## Formation energy and minimum direct gap for a set of crystals that contain chlorine

The table below lists the formation energy and minimum direct gap of 12 crystals that contain chlorine, all calculated with PBE in VASP. A calculation of this kind does not establish that a crystal can be made, and some of the crystals considered here exist only on paper.

| crystal | formation energy (eV/atom) | minimum direct gap (eV) |
|---|---|---|
| Ba2MgCl6 (P-3m1) | -2.218 | 4.26 |
| BiClO (P4/nmm) | -1.273 | 3.03 |
| CuCl (wurtzite) | -0.407 | 0.56 |
| K4NaCl5 (R-3m) | -1.940 | 4.95 |
| Cs4TaBiCl12 (R-3m) | -1.651 | 1.17 |
| CsPbCl3 (I4/mcm) | -1.566 | 2.39 |
| Hg3Cl2O2 (P2_1/c) | -0.434 | 0.36 |
| Cs4NbBiCl12 (P-3m1) | -1.616 | 0.90 |
| Sr2TeCl2 (Ibam) | -2.049 | 2.59 |
| Rb2Ge2I3Cl3 (Pmmm) | -1.075 | 0.24 |
| AlCl3 (ReO3 type) | -1.235 | 1.40 |
| K2LuAgCl6 (Fm-3m) | -1.810 | 3.86 |

Crystals with a higher formation energy tend to have a smaller minimum direct gap, although the trend is not without exceptions. BiClO and Cs4TaBiCl12 go against this trend. BiClO has the higher formation energy of the two (-1.273 eV/atom against -1.651 eV/atom), yet its minimum direct gap, 3.03 eV, is larger than that of Cs4TaBiCl12, 1.17 eV. Another case of this kind is CuCl compared with Rb2Ge2I3Cl3. Although the formation energy of CuCl (-0.407 eV/atom) is higher than that of Rb2Ge2I3Cl3 (-1.075 eV/atom), the minimum direct gap of CuCl (0.56 eV) is larger than that of Rb2Ge2I3Cl3 (0.24 eV). The largest minimum direct gap in the table belongs to K4NaCl5 (4.95 eV), the smallest to Rb2Ge2I3Cl3 (0.24 eV).